For 10 crystals of space group P-1 that contain oxygen we calculated the density and volume per atom with PBEsol, using the unnamed plane-wave code, and collected the results in the table below.

| crystal | density (g/cm³) | volume per atom (Å³) |
|---|---|---|
| Zn2AsHO5 | 4.591 | 11.522 |
| TaNbO5 | 7.003 | 11.986 |
| TiV2MoO8 | 5.077 | 10.186 |
| CuPbAsO4 | 6.437 | 15.098 |
| Na4PbO4 | 4.299 | 15.584 |
| NiP2O6 | 3.235 | 12.356 |
| NbAsO4 | 4.777 | 13.430 |
| Sr3Cu2PbO6 | 6.688 | 14.342 |
| SiGe2SnO8 | 6.022 | 9.652 |
| Sr2SeSO6 | 4.385 | 14.474 |

In this table the volume per atom and the density show no clear relation. Keep in mind that density equals mean atomic mass over volume per atom. If the mass is given in u and the volume in Å³, the factor 1.6605 converts the ratio to g/cm³.